## Calculated bulk modulus, density and Young's modulus of crystals that contain gallium

The table lists bulk modulus, density and Young's modulus for 8 crystals that contain gallium, calculated with MACE-MPA-0 in MACE.

| crystal | structure | bulk modulus (GPa) | density (g/cm³) | Young's modulus (GPa) |
|---|---|---|---|---|
| Al2GaIn2P5 | Cm | 83 | 3.67 | 99.3 |
| ScGaAg2S4 | I-42m | 55 | 4.07 | 35.6 |
| GaIn3P4 | Amm2 | 69 | 4.42 | 80.5 |
| AlGa2In2As5 | P1 | 59 | 4.94 | 67.6 |
| Ga3InAs4 | P-43m | 56 | 5.12 | 66.1 |
| GaIn5As4N2 | P1 | 68 | 5.82 | 70.3 |
| GaTlAsP | I-4m2 | 58 | 6.15 | 52.9 |
| LuGaIn2O6 | P-6m2 | 153 | 7.18 | 149.7 |

The highest Young's modulus belongs to LuGaIn2O6 (149.7 GPa), the lowest to ScGaAg2S4 (35.6 GPa). Where the bulk modulus is higher, the Young's modulus is usually higher too. One case against the tendency is GaTlAsP versus Ga3InAs4: bulk modulus 58 GPa against 56 GPa, but Young's modulus 52.9 GPa against 66.1 GPa, so the Young's modulus of GaTlAsP is lower.